**Computed work function and surface energy of films with (0001) faces**

This entry collects work function and surface energy of 19 films with (0001) faces, each obtained with PBEsol in Quantum ESPRESSO.

| crystal | crystal structure | film | work function (eV) | surface energy (J/m²) |
|---|---|---|---|---|
| PtIr3(0001) | P6_3/mmc | 9.0 Å | 5.66 | 2.2 |
| Co(0001) | hcp | 9.9 Å | 5.14 | 2.6 |
| Ru(0001) | hcp | 6.4 Å | 5.11 | 2.9 |
| TiNi3(0001) | P6_3/mmc | 18.5 Å | 5.09 | 2.4 |
| Te(0001) | P3_121 | 8.0 Å | 4.99 | 0.7 |
| Cu(0001) | P6_3/mmc | 4.1 Å | 4.87 | 1.6 |
| Fe3Sn(0001) | P6_3/mmc | 6.4 Å | 4.69 | 1.7 |
| Ag3Au(0001) | P6_3/mmc | 9.4 Å | 4.62 | 1.0 |
| Ag(0001) | P6_3/mmc | 11.7 Å | 4.57 | 1.0 |
| InMo3Te3(0001) | P6_3/m | 4.6 Å | 4.55 | 0.9 |
| GaP(0001) | R-3m | 12.7 Å | 4.48 | 1.6 |
| Ti3Pb(0001) | P6_3/mmc | 9.5 Å | 4.31 | 1.6 |
| MoSn2(0001) | P6_222 | 12.3 Å | 4.29 | 1.2 |
| Al(0001) | hcp | 11.7 Å | 4.18 | 0.9 |
| MoPb2(0001) | P6_222 | 15.1 Å | 4.13 | 0.7 |
| NbSi2(0001) | P6_422 | 17.5 Å | 4.09 | 2.5 |
| TaMo4(0001) | R-3m | 13.7 Å | 4.07 | 3.3 |
| W4Mo(0001) | R-3m | 4.5 Å | 4.04 | 3.8 |
| Y(0001) | hcp | 8.4 Å | 3.36 | 1.1 |

The table gives no sign of a systematic relation between work function and surface energy. A close work function, 4.09 eV against 4.04 eV, does not give NbSi2(0001) and W4Mo(0001) a close surface energy, which is 2.5 J/m² against 3.8 J/m².